Results for crystals that contain oxygen: effective electron mass and band gap

For 16 crystals that contain oxygen, the effective electron mass and band gap were calculated with PBEsol in VASP and are given below.

| crystal | structure | electron mass (mₑ) | band gap (eV) |
|---|---|---|---|
| LuYAl2O6 | R3 | 0.44 | 4.083 |
| Sc2SiO5 | Cmc2_1 | 1.19 | 3.912 |
| KLaZrSnO6 | I-4 | 0.72 | 3.786 |
| TiO2 | P6_422 | 1.15 | 3.389 |
| TiSi3Sn2O12 | P2 | 0.85 | 3.380 |
| AlGaO3 | R-3c | 0.31 | 2.991 |
| Rb3Ta3B2O12 | P-62m | 0.53 | 2.631 |
| SrMgHfTiO6 | Pmmm | 0.43 | 2.099 |
| HfSiGeSnO8 | Cmm2 | 0.33 | 2.084 |
| LiZn5O3F5 | R3m | 0.33 | 1.801 |
| Ag3BiO3 | R3c | 1.32 | 1.623 |
| Cs2AgAuO2 | C2/m | 1.15 | 1.461 |
| Ta2Sn2Pb4O13 | Imm2 | 0.33 | 1.423 |
| LaTiNO2 | I2_12_12_1 | 1.12 | 1.282 |
| Zn4AlInO7 | P6_3/mmc | 0.22 | 1.225 |
| Ga3InCu4O8 | P-3m1 | 0.52 | 0.569 |

The largest effective electron mass belongs to Ag3BiO3 and the smallest effective electron mass to Zn4AlInO7. The band gap does not follow the effective electron mass in any clear way. Splitting the table into the 3 crystals that contain aluminium and the rest gives mean effective electron masses of 0.32 mₑ and 0.77 mₑ.

Calculations of this kind say nothing about synthesisability. Some of the crystals listed are known only on paper.